I ran r2SCAN calculations in Quantum ESPRESSO 7.5 for 17 crystals of two elements and collected their minimum direct gaps in the table below. I did not relax the structures in this step. They had been relaxed with PBEsol beforehand. Mean atomic masses are taken from the formulas, not from the calculations.

| crystal | structure | minimum direct gap (eV) | mean atomic mass (u) |
|---|---|---|---|
| BN | wurtzite | 8.9 | 12 |
| Al2O3 | R-3c | 6.9 | 20 |
| BaCl2 | fluorite | 6.1 | 69 |
| CsCl | CsCl type | 5.9 | 84 |
| RbCl | rock salt | 5.6 | 60 |
| ZrO2 | Pca2_1 | 4.6 | 41 |
| ZrO2 | P2_1/c | 4.2 | 41 |
| AgCl | rock salt | 3.7 | 72 |
| BP | zinc blende | 3.6 | 21 |
| SiC3 | P3m1 | 3.5 | 16 |
| Y2O3 | P6/mmm | 2.7 | 45 |
| YP | zinc blende | 1.9 | 60 |
| K2S3 | Cmc2_1 | 1.6 | 35 |
| ScN | rock salt | 1.3 | 29 |
| RuP2 | Pnnm | 1.1 | 54 |
| Cu2O | Pn-3m | 0.7 | 48 |
| ScN | NiAs type | 0.4 | 29 |

Knowing the mean atomic mass of a crystal in this set tells me little about its minimum direct gap. The 4 crystals that contain chlorine have a mean minimum direct gap of 5.3 eV. For the others the mean is 3.2 eV. No crystal in the table exceeds BN in minimum direct gap (8.9 eV), and none falls below ScN (NiAs type) (0.4 eV).